# Maximum atomic spin moment and formation energy of crystals of three elements

The maximum atomic spin moment and formation energy shown here for 11 crystals of three elements were not measured but calculated, with PBE as implemented in VASP.

```
crystal              max. spin moment of an atom (μB)  formation energy (eV/atom)
BaSrNi6 (P3m1)                                   0.42                       0.302
Hf5CrIn2 (I4/mcm)                                0.00                      −0.106
Mn23B2C4 (Imm2)                                  2.25                      −0.128
V2Ru21B6 (Fm-3m)                                 0.00                      −0.132
Fe2Co3Pt3 (P-4m2)                                3.00                      −0.134
Ni2Mo3Si (Fd-3m)                                 0.00                      −0.239
NbAl2Ni9 (P4/mmm)                                0.05                      −0.408
La5FePb3 (P6_3/mcm)                              0.43                      −0.410
Lu5Ni19B6 (P6/mmm)                               0.00                      −0.512
YNiGe (Pnma)                                     0.00                      −0.810
ErVO4 (I-4m2)                                    2.88                      −2.620
```

A mean maximum atomic spin moment of 0.09 μB was found for the 5 crystals that contain nickel, and one of 1.43 μB for the rest. Within this set of crystals, the maximum atomic spin moment and the formation energy showed no clear connection.